Tabulated bulk modulus, minimum optical phonon frequency, shear modulus and density for crystals that contain lutetium

For 9 crystals that contain lutetium, the bulk modulus, minimum optical phonon frequency, shear modulus and density were computed with VASP using PBEsol. The values are collected in the table below.

| crystal | bulk modulus (GPa) | min. optical phonon at Γ (cm⁻¹) | shear modulus (GPa) | density (g/cm³) |
|---|---|---|---|---|
| LuPd3 (Cu3Au type) | 157.5 | 117.34 | 67 | 12.8 |
| LuNiSb (half-Heusler) | 108.7 | 161.39 | 68 | 10.0 |
| LuBi2BrO4 (P4/mmm) | 77.2 | 58.59 | 43 | 9.1 |
| LuNiP (half-Heusler) | 130.7 | 214.82 | 55 | 9.0 |
| LuGaO3 (cubic perovskite) | 203.8 | −171.14 | 104 | 9.0 |
| LuScNi2Sb2 (R3m) | 110.6 | 107.09 | 70 | 8.4 |
| LuTeF (R-3m) | 65.3 | 26.25 | 28 | 7.9 |
| LuGaIn2O6 (P-6m2) | 163.1 | 54.34 | 55 | 7.4 |
| LaLuSe3 (Pnma) | 60.2 | 27.51 | 28 | 6.9 |

Crystals with a higher bulk modulus tend to have a higher shear modulus as well. A comparison of LuGaIn2O6 with LuScNi2Sb2 runs the other way. With 163.1 GPa against 110.6 GPa, the bulk modulus of LuGaIn2O6 is higher, while its shear modulus, 55 GPa against 70 GPa, is lower.

Among the phonon frequencies tabulated here, those with a negative sign should be read as imaginary. An imaginary frequency signals that the structure cannot be stable in this form.